Calculated volume per atom and band gap of crystals of space group Amm2

To get a feel for how such data can be read, we start from a table of 19 crystals of space group Amm2. Their volume per atom and band gap were calculated with PBE in the unnamed code. One column needs no calculation at all: the mean atomic mass comes straight from the formula of each crystal.

| crystal | mean atomic mass (u) | volume per atom (Å³) | band gap (eV) |
|---|---|---|---|
| TaWSi2Ge2 | 94.4 | 15.0 | 0.000 |
| Mg5ZnAl2 | 30.1 | 19.9 | 0.000 |
| In4SbAs2P | 95.2 | 30.4 | 0.000 |
| Ga3Au | 101.5 | 18.9 | 0.000 |
| Ti3Co2NiSi3 | 44.9 | 13.1 | 0.000 |
| Au4GePbP4 | 119.2 | 21.0 | 0.000 |
| Co9Rh | 63.3 | 11.3 | 0.000 |
| MnCdCu4Sn2S8 | 57.2 | 21.3 | 0.000 |
| Si5Sn | 43.2 | 22.6 | 0.000 |
| TiNbSi4 | 42.2 | 14.7 | 0.000 |
| Fe4CoNi | 56.8 | 11.6 | 0.000 |
| Cd4Sn2TeSeS4 | 85.2 | 24.5 | 0.000 |
| TiTaAl4 | 56.1 | 16.1 | 0.000 |
| MgHgH3F | 41.2 | 12.6 | 0.318 |
| SnAs2H5CI3 | 55.5 | 29.7 | 0.697 |
| RbK3Ni2O4 | 38.4 | 21.5 | 0.946 |
| Zn2Cd2SeS3 | 66.3 | 23.8 | 0.968 |
| SrHf2SnO6 | 65.9 | 14.5 | 3.429 |
| BaSrHf2O6 | 67.8 | 14.6 | 3.691 |

Knowing the mean atomic mass of a crystal in this table does not tell us much about its volume per atom, since the two show no clear relation here. Averaged over the 3 crystals that contain cobalt, the volume per atom is 12.0 Å³. For all the other crystals, the average is 20.1 Å³. A similar mean atomic mass does not guarantee a similar volume per atom, as Zn2Cd2SeS3 and SrHf2SnO6 show. With 66.3 u and 65.9 u, their mean atomic mass hardly differs, but the volume per atom is 23.8 Å³ and 14.5 Å³ respectively.